### Computed volume per atom and net spin moment per atom, crystals that contain magnesium

For 10 crystals that contain magnesium, the table gives the volume per atom and net spin moment per atom as calculated with PBE in VASP 6.6.1. The formula gives the mean atomic mass, so no calculation enters it.

| crystal | volume per atom (Å³) | mean atomic mass (u) | net moment per atom (μB) |
|---|---|---|---|
| MgTi2MnO6 (R3) | 10.72 | 27.10 | 0.50 |
| MgCuO2 (Pmn2_1) | 12.01 | 29.96 | 0.22 |
| Mg2CdCu3O6 (Cm) | 12.61 | 37.30 | 0.21 |
| MgFe2P (Pnma) | 13.05 | 41.74 | 0.85 |
| Mg8Ni3Pt3Si2 (R32) | 15.36 | 63.25 | 0.00 |
| Mg3GaNi2 (Fd-3m) | 15.80 | 43.34 | 0.00 |
| Mg3MnFe2 (Fd-3m) | 16.25 | 39.92 | 0.10 |
| Mg4MnTlCd (P-1) | 21.54 | 66.99 | 0.00 |
| La5Mg11Co6 (Cmmm) | 22.08 | 59.80 | 0.06 |
| La4MgNi (F-43m) | 30.37 | 106.44 | 0.00 |

Averaging the net spin moment per atom gives 0.00 μB over the 3 crystals that contain nickel and 0.28 μB over the others. As a rule, where the net spin moment per atom is larger, the mean atomic mass is lower. Compare MgFe2P with MgCuO2: MgFe2P has the larger net spin moment per atom, 0.85 μB against 0.22 μB, while its mean atomic mass of 41.74 u is higher than the 29.96 u of MgCuO2. Compared with measurement, PBE usually gives slightly larger volumes. The densities are then slightly too low.